For 9 point defects in crystals that contain carbon, we calculated the defect formation energy, maximum shift of a host atom and outward shift of the neighbours with SevenNet-0, using SevenNet. The results are collected in the table below.

| crystal | crystal structure | defect | defect formation energy (eV) | max. shift of a host atom (Å) | mean outward shift of neighbours (Å) |
|---|---|---|---|---|---|
| SiC | zinc blende | C vacancy, cell of 31 atoms | 2.439 | 0.021 | 0.02 |
| Nb4C3N | Fmm2 | N-on-C antisite (site 1 of 2), cell of 24 atoms | -1.506 | 0.022 | 0.01 |
| ZrTaC2 | R-3m | Zr-on-Ta antisite, cell of 28 atoms | -0.322 | 0.045 | 0.04 |
| HfNb2CN2 | P-3m1 | Nb-on-Hf antisite, cell of 24 atoms | 2.119 | 0.067 | 0.04 |
| CrMoC2 | P6_3/mmc | Mo-on-Cr antisite, cell of 32 atoms | -0.325 | 0.122 | 0.04 |
| VGaC2 | R3m | V-on-Ga antisite, cell of 28 atoms | -1.578 | 0.164 | -0.15 |
| Si2SnC3 | P3m1 | Si-on-Sn antisite, cell of 54 atoms | -2.835 | 0.202 | -0.17 |
| GeC7 | P-43m | C vacancy (next to 4 C), cell of 31 atoms | 2.737 | 0.299 | -0.07 |
| Si4SnC5 | R3m | Si-on-C antisite (site 2 of 5), cell of 40 atoms | 2.228 | 0.475 | 0.23 |

The maximum shift of a host atom ranges from 0.021 Å for the C vacancy in SiC to 0.475 Å for the Si-on-C antisite in Si4SnC5. We find no clear relation between the maximum shift of a host atom and the outward shift of the neighbours in this table. All defects are neutral, and their energies refer to atoms exchanged with the pure elements.